### Table of minimum direct gap, ionisation energy and electron affinity for films that contain oxygen

The table lists the minimum direct gap, ionisation energy and electron affinity of 8 films that contain oxygen, calculated with PBE in Quantum ESPRESSO 7.5. The geometries were taken from a prior relaxation with LDA.

| crystal | crystal structure | film | minimum direct gap (eV) | ionisation energy (eV) | electron affinity (eV) |
|---|---|---|---|---|---|
| GeO2(0001) | P3_221 | 11.3 Å | 3.186 | 8.173 | 5.0 |
| SiO2(001) | P4_12_12 | 8.6 Å | 3.800 | 7.908 | 4.2 |
| YClO(101) | P4/nmm | 9.9 Å | 4.505 | 6.386 | 2.0 |
| ZrO2(100) | P4_2/nmc | 5.3 Å | 2.508 | 4.510 | 2.0 |
| HfO2(100) | P4_2/nmc | 7.0 Å | 3.881 | 5.623 | 1.8 |
| Al2O3(0001) | R-3c | 8.6 Å | 4.728 | 6.351 | 1.7 |
| LuAl3O6(0001) | – | 9 Å, Lu at the surface | 0.595 | 1.856 | 1.3 |
| BaCO3(001) | Pnma | 17.7 Å | 3.283 | 4.094 | 0.8 |

Crystals with a larger electron affinity tend to have a higher ionisation energy. The trend does not hold for ZrO2(100) relative to Al2O3(0001): electron affinity 2.0 eV against 1.7 eV, ionisation energy 4.510 eV against 6.351 eV. The crystal with the larger electron affinity thus has the lower ionisation energy. Of the crystals listed, GeO2(0001) has the largest electron affinity (5.0 eV) and BaCO3(001) the smallest (0.8 eV).